The following 8 crystals of space group I-42m that contain selenium were calculated with PET-OMAD-S in UPET. The table gives their lattice parameter a and minimum optical phonon frequency.

| crystal | a (Å) | min. optical phonon at Γ (cm⁻¹) |
|---|---|---|
| ZnCu2GeSe4 | 5.5517 | 62.66 |
| Mg2AlCuSe4 | 5.7290 | 64.85 |
| CdCu2SnSe4 | 5.8030 | 46.15 |
| AlCd2AgSe4 | 5.9985 | 38.10 |
| GaCd2AgSe4 | 6.0053 | 38.12 |
| InCd2AgSe4 | 6.0828 | 37.45 |
| TlCd2AgSe4 | 6.1103 | 39.31 |
| ZnTl2GeSe4 | 7.9318 | 21.41 |

Mg2AlCuSe4 shows the highest minimum optical phonon frequency in the table (64.85 cm⁻¹). The lowest minimum optical phonon frequency belongs to ZnTl2GeSe4 (21.41 cm⁻¹). As a rule, the minimum optical phonon frequency falls as the lattice parameter a rises, although individual crystals deviate. The tendency does not hold for TlCd2AgSe4 and AlCd2AgSe4. Although TlCd2AgSe4 has a larger lattice parameter a (6.1103 Å against 5.9985 Å), its minimum optical phonon frequency is higher (39.31 cm⁻¹ against 38.10 cm⁻¹). Moving down the group in AlCd2AgSe4 38.10 cm⁻¹, GaCd2AgSe4 38.12 cm⁻¹, InCd2AgSe4 37.45 cm⁻¹, TlCd2AgSe4 39.31 cm⁻¹, the minimum optical phonon frequency does not follow a monotonic course. With lattice parameter a values of 5.7290 Å and 5.8030 Å, Mg2AlCuSe4 and CdCu2SnSe4 are close in lattice parameter a. Their minimum optical phonon frequency values, 64.85 cm⁻¹ and 46.15 cm⁻¹, are not.